# Minimum direct gap and surface energy of films with (100) faces that contain selenium

The table lists the minimum direct gap and surface energy of 8 films with (100) faces that contain selenium, calculated with PBE in VASP.

| crystal | crystal structure | film | minimum direct gap (eV) | surface energy (J/m²) |
|---|---|---|---|---|
| Te5Se(100) | C2 | 11.7 Å | 0.636 | 0.362 |
| GaPSe4(100) | I-4 | 9.0 Å | 1.403 | 0.256 |
| Al2SeS(100) | Pmn2_1 | 9.4 Å | 1.296 | 0.570 |
| KAg3Se2(100) | C2/m | 7.5 Å | 0.550 | 0.341 |
| Mg5TeSe3S(100) | Imm2 | 8.6 Å | 2.025 | 0.404 |
| Zn5TeSe4(100) | I-4m2 | 4.1 Å | 1.957 | 0.220 |
| Pb3SeS2(100) | Imm2 | 8.6 Å | 1.267 | 0.209 |
| ZnCd2Se3(100) | I-4m2 | 6.4 Å | 1.487 | 0.302 |

The largest minimum direct gap in the table belongs to Mg5TeSe3S(100) (2.025 eV), the smallest to KAg3Se2(100) (0.550 eV). Here minimum direct gap and surface energy vary without a clear connection.